**Gallium-doped crystals: change in volume per atom, substitution energy, maximum gap near the Fermi level and distance to the site's neighbours**

Here we collect 9 gallium-doped crystals together with their change in volume per atom, substitution energy, maximum gap near the Fermi level and distance to the site's neighbours. Every value was calculated with PBEsol, using VASP 6.6.1.

```
crystal     crystal structure                      defect  change in volume (%)  substitution energy (eV)  max. gap near the Fermi level (eV)  mean distance to neighbours (Å)
Zn2CdSe3                 P3m1  Ga-doped, cell of 24 atoms                 1.869                     1.034                               0.401                           2.5408
CdZnS2                    R3m  Ga-doped, cell of 28 atoms                 1.586                     1.203                               1.045                           2.4295
ZnCu2SiSe4                I-4  Ga-doped, cell of 32 atoms                 0.601                    −0.241                               0.625                           2.4125
AlP               zinc blende  Ga-doped, cell of 32 atoms                −0.102                     0.363                               1.454                           2.3634
MgCdSn2O6                  R3  Ga-doped, cell of 40 atoms                −1.398                     1.636                               1.731                           2.0308
SiC                    P6_3mc  Ga-doped, cell of 32 atoms                 1.149                     2.547                               1.835                           1.9886
Si3Ge3N8                   Cc  Ga-doped, cell of 28 atoms                 0.839                     0.956                               3.204                           1.8906
Mg3CdO4                 P-4m2  Ga-doped, cell of 32 atoms                 0.374                     1.795                               1.450                           1.8889
LuNbSi2O8               I-4m2  Ga-doped, cell of 36 atoms                 1.887                     5.875                               2.766                           1.8082
```

Crystals with a larger distance to the site's neighbours mostly have a smaller maximum gap near the Fermi level. Ga-doped MgCdSn2O6 and Ga-doped Mg3CdO4 go against the tendency. Although the distance to the site's neighbours of Ga-doped MgCdSn2O6 is larger (2.0308 Å versus 1.8889 Å), its maximum gap near the Fermi level is larger than that of Ga-doped Mg3CdO4 (1.731 eV versus 1.450 eV).

Defect energies are for atoms exchanged with the pure elements, and the defects are neutral.